The entries in the table are the density of states near the Fermi level, volume per atom and density of 14 crystals that contain zirconium, computed with r2SCAN in VASP 6.6.1. No calculation enters the mean atomic mass. It follows from the formula of each crystal.

```
crystal       structure  DOS within 0.2 eV of the Fermi level (states/eV per atom)  volume per atom (Å³)  mean atomic mass (u)  density (g/cm³)
ZrWSi             P-62m                                                        0.9                16.762                101.05            10.01
ZrHfWC            P-6m2                                                        0.8                16.365                116.39            11.81
Zr2Ti3N5         I4/mmm                                                        0.4                10.694                 39.61             6.15
ZrPd3        Cu3Au type                                                        0.4                16.022                102.62            10.64
ZrTe               Pnma                                                        0.4                24.784                109.41             7.33
Zr3CN               R-3                                                        0.7                14.978                 59.94             6.65
Zr2NbO6           P-3m1                                                        0.7                10.760                 41.26             6.37
Ba2ZrRuO6        P4/mmm                                                        0.2                13.940                 56.29             6.71
ZrHfCo4Si4       P4/mmm                                                        0.4                13.159                 61.78             7.80
Zr2AlRh4Sb         R-3m                                                        0.4                16.540                 92.85             9.32
ZrTiVSi3           Amm2                                                        0.4                15.511                 45.71             4.89
Zr3CoPd2Ge3        Amm2                                                        0.7                16.556                 84.81             8.51
ZrTi2WSi4          Pmmm                                                        0.6                15.306                 60.39             6.55
ZrTa2C3            Immm                                                        0.3                11.697                 81.53            11.57
```

On the whole, the mean atomic mass is higher where the volume per atom is larger. An exception is found in ZrTiVSi3 and ZrTa2C3, where the crystal with the larger volume per atom, ZrTiVSi3 (15.511 Å³ against 11.697 Å³), has the lower mean atomic mass, 45.71 u against 81.53 u.

Of the crystals listed, ZrTe has the largest volume per atom, 24.784 Å³, and Zr2Ti3N5 the smallest, 10.694 Å³. With 16.365 Å³ and 16.556 Å³, ZrHfWC and Zr3CoPd2Ge3 are close in volume per atom, yet their mean atomic mass is 116.39 u and 84.81 u respectively.

These results say nothing about whether all of the crystals can be made. A number of them exist only on paper.